## Band gaps of crystals that contain tellurium: calculated values

We calculated the band gaps of 10 crystals that contain tellurium with HSE06, using VASP 6.6.1, and collected the results in the table below. Prior to these calculations, the structures were relaxed with r2SCAN+D3(BJ). The column for mean atomic mass followed from the composition alone and did not depend on the calculations.

| crystal | band gap (eV) | mean atomic mass (u) |
|---|---|---|
| Sb2Te3 (C2/m) | 0.45 | 125.26 |
| Sb2TeSe2 (R3m) | 0.61 | 105.81 |
| ScAlTe3 (P3m1) | 0.82 | 90.95 |
| Bi2Te3 (R-3m) | 0.78 | 160.15 |
| Al2TeSe (P-6m2) | 1.52 | 65.13 |
| HfTiTe2Se2 (P3m1) | 0.00 | 106.58 |
| CrSiTe3 (R-3) | 0.84 | 92.58 |
| ZrTe3 (P2_1/m) | 0.00 | 118.51 |
| HfTe2 (Pa-3) | 0.00 | 144.56 |
| W4TeSe4S3 (Cm) | 1.35 | 106.25 |

Crystals with a larger band gap mostly showed a lower mean atomic mass. The comparison of Bi2Te3 with HfTiTe2Se2 ran counter to this: a band gap of 0.78 eV against 0.00 eV came with a mean atomic mass of 160.15 u against 106.58 u, so the mean atomic mass of Bi2Te3 was higher. W4TeSe4S3 and ScAlTe3 also departed from the trend. Although the band gap of W4TeSe4S3 (1.35 eV) was larger than that of ScAlTe3 (0.82 eV), the mean atomic mass of W4TeSe4S3 was higher, at 106.25 u compared with 90.95 u.